Calculated formation energy and mean nearest-neighbour distance of crystals of three elements

For 19 crystals of three elements I have computed the formation energy and mean nearest-neighbour distance with SevenNet-0, using SevenNet. The results are collected in the table below. I have included the mean atomic mass for reference. It is taken from the formula, not computed.

```
crystal   structure  mean atomic mass (u)  formation energy (eV/atom)  mean nearest-neighbour distance (Å)
CdPb5Te6       C2/m                159.50                      -0.414                               3.1738
Ag2IBr       P4/mmm                105.64                      -0.135                               3.1608
NbCo2Ni      P4/mmm                 67.37                      -0.178                               2.5824
HfSnS4        P-4m2                 70.91                      -0.805                               2.5489
Mg3Cu3P4      P-43m                 38.74                      -0.271                               2.4056
Ru4Si3Ge         R3                 70.15                      -0.588                               2.4015
Rb3CuO2        R-3c                 58.66                      -1.008                               2.3649
Nb2GeC         R-3m                 67.61                      -0.549                               2.3522
ScTiC2         R-3m                 29.21                      -0.627                               2.2163
YScO3          P3m1                 36.37                      -3.477                               2.1685
Mg5CdO6        C2/m                 27.49                      -2.405                               2.1304
ZnSnO2        I-42d                 54.02                      -1.123                               2.1093
TaW2N3         Immm                 98.44                      -0.375                               2.1068
VMoN2          R-3m                 43.73                      -0.657                               2.0854
InCuO          Cmme                 64.79                      -0.525                               1.9967
GeSnO3         Amm2                 47.87                      -1.267                               1.9791
Ge2N2O           Cc                 37.85                      -0.558                               1.8142
SiGe3O8        P3m1                 31.16                      -1.857                               1.6769
LiHO         Pmc2_1                  7.98                      -1.574                               1.3247
```

I find that formation energy and mean atomic mass tend to rise together: where the formation energy is higher, the mean atomic mass is usually higher as well. A counterexample: Mg3Cu3P4 (formation energy -0.271 eV/atom, mean atomic mass 38.74 u) and HfSnS4 (formation energy -0.805 eV/atom, mean atomic mass 70.91 u). The formation energy of Mg3Cu3P4 is higher, yet its mean atomic mass is lower. The mean formation energy is -1.533 eV/atom for the 9 crystals that contain oxygen and -0.460 eV/atom for all the others.